Density, band gap and mean nearest-neighbour distance were calculated for 8 crystals that contain potassium with PBEsol in VASP 6.6.1 and are collected below.

| crystal | density (g/cm³) | band gap (eV) | mean nearest-neighbour distance (Å) |
|---|---|---|---|
| K4TeSe (P4/mmm) | 2.5 | 2.0 | 3.37 |
| K4BrCl3 (R-3m) | 2.3 | 4.5 | 3.15 |
| KLi6Sc (R-3m) | 1.0 | 0.0 | 3.00 |
| KYSe2 (R-3m) | 4.2 | 1.8 | 2.96 |
| K2AuCl3 (P-3m1) | 4.0 | 1.3 | 2.92 |
| KLiAgI3 (Pmm2) | 4.3 | 2.4 | 2.91 |
| KVCuN2 (P-4m2) | 4.0 | 0.0 | 2.13 |
| KAlRu2O6 (Imm2) | 5.7 | 0.0 | 1.91 |

- In most rows a higher density goes with a smaller mean nearest-neighbour distance.
- K4TeSe and KLi6Sc go against the trend. Density: 2.5 g/cm³ and 1.0 g/cm³. Mean nearest-neighbour distance: 3.37 Å and 3.00 Å, so the mean nearest-neighbour distance of K4TeSe is larger.
- Of all entries, KAlRu2O6 has the highest density and KLi6Sc the lowest (5.7 g/cm³ and 1.0 g/cm³).